The table lists the mean nearest-neighbour distance, surface energy and work function of 15 films with (001) faces. All values were calculated with PBEsol in the unnamed plane-wave code.

<table>
<tr><th>crystal</th><th>crystal structure</th><th>film</th><th>mean nearest-neighbour distance (Å)</th><th>surface energy (J/m²)</th><th>work function (eV)</th></tr>
<tr><td>Co(001)</td><td>fcc</td><td>8.7 Å</td><td>2.4175</td><td>2.96</td><td>4.8</td></tr>
<tr><td>Al2CoNi(001)</td><td>P2_1</td><td>13.7 Å</td><td>2.3674</td><td>2.73</td><td>4.5</td></tr>
<tr><td>ZrRuP(001)</td><td>Pnma</td><td>7.3 Å</td><td>2.4546</td><td>2.63</td><td>3.5</td></tr>
<tr><td>HfPtSi(001)</td><td>Pnma</td><td>7.5 Å</td><td>2.5408</td><td>2.56</td><td>4.1</td></tr>
<tr><td>Al4Ni3(001)</td><td>C2/m</td><td>18.6 Å</td><td>2.4235</td><td>2.32</td><td>4.8</td></tr>
<tr><td>W2MoSi6(001)</td><td>C222</td><td>13.2 Å</td><td>2.4958</td><td>2.26</td><td>4.3</td></tr>
<tr><td>Cu4Pt(001)</td><td>Immm</td><td>19.5 Å</td><td>2.5033</td><td>2.05</td><td>4.5</td></tr>
<tr><td>TiC(001)</td><td>rock salt</td><td>17.2 Å</td><td>2.1146</td><td>1.89</td><td>4.6</td></tr>
<tr><td>ZrN(001)</td><td>rock salt</td><td>4.6 Å</td><td>2.2057</td><td>1.64</td><td>2.7</td></tr>
<tr><td>LaRhO3(001)</td><td>Pnma</td><td>8.1 Å</td><td>2.0761</td><td>1.45</td><td>4.2</td></tr>
<tr><td>Ga4Ni3(001)</td><td>C2/m</td><td>13.7 Å</td><td>2.3764</td><td>1.34</td><td>4.5</td></tr>
<tr><td>NiP2(001)</td><td>Pa-3</td><td>13.5 Å</td><td>2.1801</td><td>1.25</td><td>5.0</td></tr>
<tr><td>MgCu4P2(001)</td><td>P4_2/mnm</td><td>5.6 Å</td><td>2.2901</td><td>1.17</td><td>5.0</td></tr>
<tr><td>BaSi2(001)</td><td>P4_332</td><td>5.0 Å</td><td>2.6200</td><td>0.79</td><td>3.1</td></tr>
<tr><td>InP(001)</td><td>rock salt</td><td>8.2 Å</td><td>2.6912</td><td>0.54</td><td>4.9</td></tr>
</table>

Top of the range in mean nearest-neighbour distance: InP(001), 2.6912 Å. Bottom: LaRhO3(001), 2.0761 Å. The mean nearest-neighbour distance gives no useful guide to the work function for these crystals.